### Calculated densities for crystals that contain mercury

Calculated densities are given for 11 crystals that contain mercury. The calculations were done with PBEsol in VASP 6.6.1. The mean atomic mass is not a result of the calculations. It follows from the formula.

| crystal | structure | density (g/cm³) | mean atomic mass (u) |
|---|---|---|---|
| HgPbBr6 | Fm-3m | 4.43 | 110.90 |
| NaHgH3 | P2/c | 6.23 | 45.32 |
| Ag2HgGeSe4 | C2 | 6.45 | 100.61 |
| CaHg | rock salt | 6.67 | 120.33 |
| Hg3Se2S | P3m1 | 7.88 | 131.96 |
| HgTe | P3_221 | 9.10 | 164.09 |
| HgTe | P3_121 | 9.10 | 164.09 |
| NbHg2Sb3 | Cmmm | 9.15 | 143.23 |
| HgTe | rock salt | 10.03 | 164.09 |
| LuHg | CsCl type | 13.46 | 187.78 |
| HgPt | P4/mmm | 19.02 | 197.84 |

- Of all entries, the density of HgPt is highest (19.02 g/cm³). That of HgPbBr6 is lowest (4.43 g/cm³).
- Crystals with a higher mean atomic mass mostly have a higher density as well. This is a tendency, not a strict rule.
- HgTe (P3_221) is an exception. Its mean atomic mass is higher than that of NbHg2Sb3 (164.09 u against 143.23 u). Yet its density, 9.10 g/cm³, is lower than that of NbHg2Sb3, 9.15 g/cm³.